On the maximum zone-centre phonon frequency without LO shift and density of states near the Fermi level of crystals that contain germanium

For 16 crystals that contain germanium, the maximum zone-centre phonon frequency without LO shift and density of states near the Fermi level were computed with the unnamed code using PBE. The values are collected in the table below.

```
crystal           max. phonon at Γ, no LO shift (cm⁻¹)  DOS within 0.2 eV of the Fermi level (states/eV per atom)
La2Ge (P6_3/mmc)                                   148                                                      1.497
HfWSiGe (Pmmm)                                     282                                                      0.553
Ge2Sn (Pnnm)                                       209                                                      0.485
Pd2SiGe (P4/mmm)                                   175                                                      0.434
Ni4Si3Ge (R3)                                      353                                                      0.360
NiPdGe2 (Pmn2_1)                                   257                                                      0.331
GePb2 (I-4m2)                                      166                                                      0.322
LaIrGe3 (I4mm)                                     247                                                      0.315
Ni2SiGe (Pmc2_1)                                   365                                                      0.305
GeSnPb6 (P-42m)                                    155                                                      0.281
Si5GeC2 (Cm)                                       676                                                      0.245
HfSi4Ge5 (I-4m2)                                   379                                                      0.230
GeSn2C (P-4m2)                                     455                                                      0.188
HgGeSnO (R3m)                                      524                                                      0.167
SiGe2Pb (P3m1)                                     347                                                      0.151
Si2GeSnC2 (P3m1)                                   758                                                      0.126
```

Where the maximum zone-centre phonon frequency without LO shift is higher, the density of states near the Fermi level is usually lower. A comparison of HfWSiGe with GeSnPb6 runs the other way. With 282 cm⁻¹ against 155 cm⁻¹, the maximum zone-centre phonon frequency without LO shift of HfWSiGe is higher, while its density of states near the Fermi level, 0.553 states/eV per atom against 0.281 states/eV per atom, is higher. Of the crystals listed, La2Ge has the highest density of states near the Fermi level, at 1.497 states/eV per atom, and Si2GeSnC2 the lowest, at 0.126 states/eV per atom.